The table lists 11 point defects in crystals that contain aluminium with their distance to the site's neighbours, density of states near the Fermi level and change in volume per atom. All values were calculated with PBEsol in the unnamed code.

| crystal | crystal structure | defect | mean distance to neighbours (Å) | DOS within 0.4 eV of the Fermi level (states/eV per atom) | change in volume (%) |
|---|---|---|---|---|---|
| Mn2AlB2 | Cmmm | 20% Pb | 2.51 | 0.6 | 5.358 |
| AlPt3 | I4/mcm | Pb-doped, cell of 32 atoms | 2.84 | 0.5 | 1.956 |
| Ti2AlN | P6_3/mmc | F-doped, cell of 32 atoms | 2.20 | 0.5 | 0.545 |
| AlFeCo2 | Heusler | Cd-doped, cell of 32 atoms | 2.53 | 0.5 | 1.450 |
| AlRh | CsCl type | 25% Pt | 2.59 | 0.4 | 2.411 |
| Al2Cu | I4/mcm | 25% Ta | 2.68 | 0.4 | 7.468 |
| Al7Ni | I4/mmm | 7.14% Ga | 2.84 | 0.4 | 0.159 |
| Al | I4/mmm | 1.56% Ir | 2.76 | 0.4 | −0.940 |
| NbAl3 | I4/mmm | 20% Mn | 2.76 | 0.2 | −1.870 |
| AlGaAsN | P3m1 | Cd-doped, −1% biaxial strain in the (0001) plane, cell of 36 atoms | 2.16 | 0.2 | 1.396 |
| Al6Ga2P3N5 | R3m | Ge-doped, cell of 48 atoms | 2.33 | 0.1 | 0.034 |

The distance to the site's neighbours does not follow the change in volume per atom in any clear way here. Of the crystals here, 3 contain nitrogen. For them the mean distance to the site's neighbours is 2.23 Å, against 2.69 Å for the others.